## Maximum atomic spin moment, volume per atom and density of crystals that contain tantalum

Table of maximum atomic spin moment, volume per atom and density, calculated with PBEsol in VASP 6.6.1, covering 8 crystals that contain tantalum.

| crystal | max. spin moment of an atom (μB) | volume per atom (Å³) | density (g/cm³) |
|---|---|---|---|
| TaCo6W (P-6m2) | 0.0 | 11.308 | 13.2 |
| Ti2Ta (cubic Laves) | 0.5 | 16.763 | 9.1 |
| Ta2VN3 (Immm) | 0.8 | 9.928 | 12.7 |
| TaNb3Fe12 (Im-3m) | 1.0 | 11.882 | 9.9 |
| TaCrN2 (P3m1) | 1.5 | 11.413 | 9.5 |
| TaCo5CuRu (Pmm2) | 1.6 | 11.691 | 11.4 |
| TaVO4 (I4_1md) | 1.7 | 10.870 | 7.5 |
| Ta2NbVO8 (C222) | 2.3 | 12.680 | 6.9 |

Where the density is higher, the maximum atomic spin moment tends to be smaller. Against the trend, TaCo5CuRu has a maximum atomic spin moment of 1.6 μB, larger than the 0.5 μB of Ti2Ta, even though its density of 11.4 g/cm³ is higher than the 9.1 g/cm³ of Ti2Ta. Taking only the 3 crystals that contain vanadium gives a mean maximum atomic spin moment of 1.6 μB. All other entries give 0.9 μB. Of all entries, Ta2NbVO8 shows the largest maximum atomic spin moment (2.3 μB) and TaCo6W the smallest (0.0 μB).